Crystals of space group I4/mmm compared by density of states near the Fermi level, formation energy and volume per atom

The table lists the density of states near the Fermi level, formation energy and volume per atom of 10 crystals of space group I4/mmm, all calculated with PBE in SIESTA.

| crystal | DOS within 0.2 eV of the Fermi level (states/eV per atom) | formation energy (eV/atom) | volume per atom (Å³) |
|---|---|---|---|
| Cu2PdH2 | 0.23 | 0.035 | 9.1 |
| V4Zn5 | 0.70 | −0.132 | 13.8 |
| TaAl2Ni | 0.73 | −0.068 | 14.7 |
| ZnCd2N2 | 0.10 | 0.301 | 15.1 |
| CaNi2Si2 | 0.60 | −0.658 | 15.5 |
| Al6Ir | 0.34 | −0.274 | 15.9 |
| CaPd2As2 | 0.39 | −0.722 | 19.8 |
| SrPd2As2 | 0.41 | −0.795 | 20.7 |
| BaPd2As2 | 0.45 | −0.794 | 22.1 |
| CaMnSb2 | 0.64 | −0.423 | 25.6 |

The formation energy spans from SrPd2As2, at −0.795 eV/atom, to ZnCd2N2, at 0.301 eV/atom. Crystals with a larger volume per atom tend to have a lower formation energy, though not in every case. The trend fails for ZnCd2N2 and V4Zn5. ZnCd2N2 leads in volume per atom, 15.1 Å³ to 13.8 Å³, and yet its formation energy of 0.301 eV/atom is higher than the −0.132 eV/atom of V4Zn5. Compare CaMnSb2 with CaPd2As2 as well. The volume per atom is larger for CaMnSb2, 25.6 Å³ against 19.8 Å³, yet the formation energy of CaMnSb2 is higher: −0.423 eV/atom against −0.722 eV/atom for CaPd2As2. Moving down the group, the formation energy changes direction along the way: CaPd2As2 −0.722 eV/atom, SrPd2As2 −0.795 eV/atom, BaPd2As2 −0.794 eV/atom.